Bismuth-doped crystals: distance to the site's neighbours and substitution energy

This screening covers 9 bismuth-doped crystals. For each crystal, the distance to the site's neighbours and substitution energy were computed at the PBE level using VASP.

| crystal | crystal structure | defect | mean distance to neighbours (Å) | substitution energy (eV) |
|---|---|---|---|---|
| SiGeO4 | P2_12_12 | Bi-doped, cell of 24 atoms | 2.163 | 4.541 |
| ZrHfO4 | Pban | Bi-doped, cell of 24 atoms | 2.233 | 8.008 |
| Hf2TiNbN4 | P2/m | Bi-doped, cell of 32 atoms | 2.350 | 8.069 |
| MoP | WC type | Bi-doped, cell of 36 atoms | 2.657 | 4.465 |
| Ga2SbAs | Pmm2 | Bi-doped, cell of 24 atoms | 2.742 | 0.756 |
| SiGe2Sn | P3m1 | Bi-doped, cell of 32 atoms | 2.743 | 0.706 |
| CdSnP2 | R3m | Bi-doped, cell of 28 atoms | 2.792 | 0.809 |
| Sn3Se4S2 | – | Bi-doped, sheet, cell of 27 atoms | 2.814 | 0.972 |
| Sb4Te3Se3 | P-1 | Bi-doped, cell of 30 atoms | 3.041 | 0.614 |

The distance to the site's neighbours of Bi-doped Sb4Te3Se3 is the largest in this set, at 3.041 Å. At the other end, Bi-doped SiGeO4 has a distance to the site's neighbours of 2.163 Å. Distance to the site's neighbours and substitution energy tend to move in opposite directions. Where the distance to the site's neighbours is larger, the substitution energy is usually lower. The trend does not hold for Bi-doped Hf2TiNbN4 and Bi-doped SiGeO4. Bi-doped Hf2TiNbN4 has a larger distance to the site's neighbours than Bi-doped SiGeO4 (2.350 Å and 2.163 Å). Its substitution energy of 8.069 eV is still higher than the 4.541 eV of Bi-doped SiGeO4.